The table below lists the densities of states near the Fermi level of 13 crystals of space group C2/m, calculated with LDA in Quantum ESPRESSO 7.5. The crystal structures had been relaxed with r2SCAN before these calculations. Unlike the other columns, the mean atomic mass is taken from the formula rather than calculated.

```json
[
  {"crystal": "HfW2Si6", "DOS within 0.2 eV of the Fermi level (states/eV per atom)": 0.22, "mean atomic mass (u)": 79},
  {"crystal": "Ti4NbN5", "DOS within 0.2 eV of the Fermi level (states/eV per atom)": 0.43, "mean atomic mass (u)": 35},
  {"crystal": "TiAl6Ni", "DOS within 0.2 eV of the Fermi level (states/eV per atom)": 0.42, "mean atomic mass (u)": 34},
  {"crystal": "CaBAs", "DOS within 0.2 eV of the Fermi level (states/eV per atom)": 0.75, "mean atomic mass (u)": 42},
  {"crystal": "TiNb4N5", "DOS within 0.2 eV of the Fermi level (states/eV per atom)": 0.43, "mean atomic mass (u)": 49},
  {"crystal": "TiNbAl6", "DOS within 0.2 eV of the Fermi level (states/eV per atom)": 0.34, "mean atomic mass (u)": 38},
  {"crystal": "WCS", "DOS within 0.2 eV of the Fermi level (states/eV per atom)": 0.42, "mean atomic mass (u)": 76},
  {"crystal": "Ta2Nb4C3", "DOS within 0.2 eV of the Fermi level (states/eV per atom)": 0.34, "mean atomic mass (u)": 86},
  {"crystal": "Zr3HfN4", "DOS within 0.2 eV of the Fermi level (states/eV per atom)": 0.31, "mean atomic mass (u)": 64},
  {"crystal": "Pt2W3Si4", "DOS within 0.2 eV of the Fermi level (states/eV per atom)": 0.51, "mean atomic mass (u)": 117},
  {"crystal": "Ta2Nb3As5", "DOS within 0.2 eV of the Fermi level (states/eV per atom)": 0.62, "mean atomic mass (u)": 102},
  {"crystal": "Ti4CN3", "DOS within 0.2 eV of the Fermi level (states/eV per atom)": 0.38, "mean atomic mass (u)": 31},
  {"crystal": "Ta2Nb3N5", "DOS within 0.2 eV of the Fermi level (states/eV per atom)": 0.40, "mean atomic mass (u)": 71}
]
```

Density of states near the Fermi level ranges from 0.22 states/eV per atom for HfW2Si6 up to 0.75 states/eV per atom for CaBAs. No clear relation between density of states near the Fermi level and mean atomic mass shows up in this table.